**Table of density and volume per atom for crystals that contain nitrogen**

For 12 crystals that contain nitrogen, the density and volume per atom were calculated with PBE in VASP and are given below. The mean atomic mass is not a result of the calculations. It follows from the formula.

```
crystal          mean atomic mass (u)  density (g/cm³)  volume per atom (Å³)
Si3N2 (P-1)                      22.5              2.8                 13.48
MgSi3N2 (Fmmm)                   22.8              2.1                 17.66
Mg3ZrN2 (P-4m2)                  32.0              3.6                 14.87
Ni3N2 (P6/mmm)                   40.8              5.1                 13.36
CaZrN (P4/mmm)                   48.4              3.3                 24.26
MgInN (P4/nmm)                   51.0              4.9                 17.14
Ga3AsN2 (P-3m1)                  52.0              6.6                 13.04
ZrZn4N (P-6m2)                   61.1              6.9                 14.76
TaVN2 (P4/mmm)                   65.0             10.8                  9.99
HfN (CsCl type)                  96.2             14.3                 11.14
ZnPb2N2 (Pmmn)                  101.6              6.1                 27.67
Ga4Bi3N (P-43m)                 115.0              7.1                 26.83
```

HfN marks the upper end of the density range with 14.3 g/cm³, and MgSi3N2 the lower end with 2.1 g/cm³. Crystals with a higher mean atomic mass tend to have a higher density as well. Compare ZnPb2N2 and ZrZn4N: mean atomic mass 101.6 u and 61.1 u, density 6.1 g/cm³ and 6.9 g/cm³. Despite the higher mean atomic mass, ZnPb2N2 has the lower density. For ZnPb2N2, the heavier atoms are more than offset by the larger volume per atom (27.67 Å³ against 14.76 Å³ for ZrZn4N). As a result ZnPb2N2 has the lower density. Splitting the table into the 3 crystals that contain magnesium and the rest gives mean densities of 3.5 g/cm³ and 7.0 g/cm³. PBE usually gives volumes slightly larger than measured, and so densities slightly too low.